### Maximum atomic spin moment and gap between filled and empty levels calculated for point defects in crystals that contain lithium

Listed below are 9 point defects in crystals that contain lithium together with their maximum atomic spin moment and gap between filled and empty levels. Each value comes from a calculation with PBE0 in VASP 6.6.1. All calculations used structures that had been relaxed beforehand with PBEsol.

| crystal | crystal structure | defect | max. spin moment of an atom (μB) | gap between filled and empty levels (eV) |
|---|---|---|---|---|
| Li4AgF5 | C2/m | Li vacancy (5-fold site), cell of 29 atoms | 0.299 | 1.1 |
| Li3BN2 | I4_1/amd | B vacancy, cell of 23 atoms | 0.339 | 2.5 |
| SrLiIn3P4 | P-43m | 16.7% Cd | 0.104 | 0.0 |
| SrLi3GaTe4 | P-43m | Hg-doped, cell of 36 atoms | 0.069 | 1.0 |
| LiI | wurtzite | S-doped, cell of 36 atoms | 0.478 | 2.0 |
| Na3Li3CdBr8 | C2/m | Li vacancy (site 2 of 2), cell of 29 atoms | 0.113 | 0.0 |
| Li2H2SeO5 | P2_1 | 12.5% Hg | 0.470 | 1.9 |
| LiO | P6_3/mmc | Li vacancy (site 1 of 2), cell of 31 atoms | 0.067 | 0.0 |
| LiAl10CuO16 | P2/m | Zn-doped, cell of 28 atoms | 0.742 | 4.3 |

The maximum atomic spin moment and the gap between filled and empty levels mostly move in the same direction. A crystal with a larger maximum atomic spin moment usually also has a larger gap between filled and empty levels. Comparing the Li vacancy in Na3Li3CdBr8 with Hg-doped SrLi3GaTe4 shows an exception. The maximum atomic spin moment of the Li vacancy in Na3Li3CdBr8 is larger (0.113 μB against 0.069 μB), while its gap between filled and empty levels is smaller (0.0 eV against 1.0 eV).